Below are the maximum shift of a host atom, outward shift of the neighbours and defect formation energy of 8 point defects in crystals that contain germanium, all computed with PET-OMat-S using UPET.

| crystal | crystal structure | defect | max. shift of a host atom (Å) | mean outward shift of neighbours (Å) | defect formation energy (eV) |
|---|---|---|---|---|---|
| LiPd2Ge | Heusler | Ge vacancy, cell of 31 atoms | 0.05 | 0.045 | 1.9 |
| Si7Ge3 | C2 | Ge-on-Si antisite (site 3 of 4), cell of 30 atoms | 0.04 | 0.043 | 0.0 |
| WSiGe | I4mm | Si vacancy, cell of 26 atoms | 0.19 | 0.002 | 1.6 |
| MnAlGe | P4/nmm | Al-on-Ge antisite, cell of 24 atoms | 0.05 | -0.002 | 0.1 |
| Si5GeN8 | Pm | N vacancy (site 6 of 8), cell of 27 atoms | 0.04 | -0.010 | 5.0 |
| CeMn2Ge2 | I4/mmm | Ge vacancy, cell of 24 atoms | 0.11 | -0.101 | 2.9 |
| SiGe11 | P3m1 | Ge vacancy (site 4 of 11), cell of 35 atoms | 0.38 | -0.299 | 2.4 |
| Ge3Sn | P-4m2 | Sn vacancy, cell of 31 atoms | 0.53 | -0.454 | 2.0 |

In most cases, a crystal with a larger outward shift of the neighbours has a smaller maximum shift of a host atom. Not all crystals follow this. The Ge vacancy in LiPd2Ge has a larger outward shift of the neighbours than the N vacancy in Si5GeN8 (0.045 Å against -0.010 Å) but a larger maximum shift of a host atom (0.05 Å against 0.04 Å).